### Calculated density of states near the Fermi level and maximum atomic spin moment for films with (100) faces

The 18 films with (100) faces in the table come with their density of states near the Fermi level and maximum atomic spin moment. These are LDA results from SIESTA. All calculations start from structures relaxed with PBE.

| crystal | crystal structure | film | DOS within 0.2 eV of the Fermi level (states/eV per atom) | max. spin moment of an atom (μB) |
|---|---|---|---|---|
| Ni3Pt(100) | C2/m | 8.5 Å | 1.79 | 0.74 |
| Fe2Co5(100) | C2/m | 11.8 Å | 1.21 | 2.95 |
| Fe2Co3Pt(100) | – | 8 Å, Pt at the surface | 1.18 | 2.77 |
| FeCo(100) | – | 8 Å, Fe at the surface | 1.16 | 3.02 |
| Fe2As(100) | P4/nmm | 7.3 Å | 1.12 | 2.54 |
| MnFeNi2(100) | I-4m2 | 7.1 Å | 1.12 | 3.93 |
| FeCoNi(100) | I4mm | 6.2 Å | 1.12 | 2.95 |
| Fe2CoNi(100) | Imm2 | 4.9 Å | 1.00 | 2.99 |
| HfCoNiSi2(100) | I-4m2 | 5.6 Å | 0.97 | 0.00 |
| MoO2(100) | P4_2/mnm | 11.7 Å | 0.96 | 1.18 |
| Mn2GaSi(100) | Pmn2_1 | 3.8 Å | 0.86 | 2.83 |
| MnCoAs2(100) | Pmn2_1 | 5.2 Å | 0.81 | 3.32 |
| MnCoSi(100) | Pnma | 11.4 Å | 0.79 | 3.70 |
| MnPBr(100) | Pca2_1 | 11.7 Å | 0.48 | 3.98 |
| VO2(100) | rutile | 4.6 Å | 0.44 | 1.01 |
| TaVO4(100) | Cmmm | 9.9 Å | 0.42 | 2.12 |
| TiVO4(100) | I-4m2 | 5.7 Å | 0.37 | 0.79 |
| CrGeTe2(100) | Pnnm | 13.6 Å | 0.28 | 3.81 |

The largest maximum atomic spin moment in the table belongs to MnPBr(100), at 3.98 μB. The smallest belongs to HfCoNiSi2(100), at 0.00 μB. The table shows no clear link between maximum atomic spin moment and density of states near the Fermi level. MnFeNi2(100) and MnPBr(100) have nearly the same maximum atomic spin moment, 3.93 μB and 3.98 μB. Their density of states near the Fermi level differs clearly: 1.12 states/eV per atom against 0.48 states/eV per atom.